The table that follows gives calculated values of mean nearest-neighbour distance and formation energy for 15 crystals of space group C2/m. All calculations were run in SIESTA with PBEsol.

```
crystal      mean nearest-neighbour distance (Å)  formation energy (eV/atom)
La2Si2O7                                    1.78                     −3.2082
Ti3NbO8                                     1.97                     −3.1785
Hf3SnO8                                     2.08                     −3.1394
Ti3VO8                                      1.93                     −3.0144
TaMnO4                                      1.89                     −2.4434
Zr6CN5                                      2.28                     −2.0282
Hf2SiN3                                     2.05                     −1.4211
ZrHfH4                                      2.03                     −0.7187
CoNiSi4                                     2.30                     −0.5211
TiNb2Al9                                    2.70                     −0.4218
TaMoC2                                      2.15                     −0.3363
HgSn2Pb3Te6                                 3.12                     −0.3267
Ta2NbAlCo8                                  2.46                     −0.2952
CaZrAl8                                     2.73                     −0.1452
Cd2Ge3                                      2.75                      0.2059
```

No crystal in the table exceeds HgSn2Pb3Te6 in mean nearest-neighbour distance (3.12 Å), and none falls below La2Si2O7 (1.78 Å). Broadly speaking, formation energy and mean nearest-neighbour distance move together: the crystals whose formation energy is higher mostly show a larger mean nearest-neighbour distance. A comparison of TaMnO4 with Ti3NbO8 runs the other way. With −2.4434 eV/atom against −3.1785 eV/atom, the formation energy of TaMnO4 is higher, while its mean nearest-neighbour distance, 1.89 Å against 1.97 Å, is smaller.